### Calculated density and band gap of crystals that contain cadmium

The table lists the density and band gap of 8 crystals that contain cadmium. All values were calculated with PW91 in SIESTA 5.4.2.

```
crystal           structure  density (g/cm³)  band gap (eV)
Cd4HgTe5                R3m            5.883          0.268
CdCo3O4                P3m1            5.790          0.000
Cd4HgSe5                R3m            5.785          0.147
CsCdF3     cubic perovskite            5.371          3.316
Cd4HgS5                 R3m            5.114          0.656
CdZnS2                  R3m            4.319          1.373
MgCd4SeS4               R3m            4.301          0.949
MgCdAsCl              P-6m2            3.870          0.000
```

At 5.883 g/cm³, the density of Cd4HgTe5 is the highest in the set. At 3.870 g/cm³, that of MgCdAsCl is the lowest. The table shows no clear relation between the band gap and the density. Moving one element down its group gives the series Cd4HgS5 5.114 g/cm³, Cd4HgSe5 5.785 g/cm³, Cd4HgTe5 5.883 g/cm³. The density goes up with each step. Averaged over the 3 crystals that contain mercury, the density is 5.594 g/cm³. For the rest of the table the mean is 4.730 g/cm³. Compared with measured values, band gaps from PW91 are usually too small. Compared with measurement, PW91 usually yields slightly larger volumes. This makes the densities slightly too low.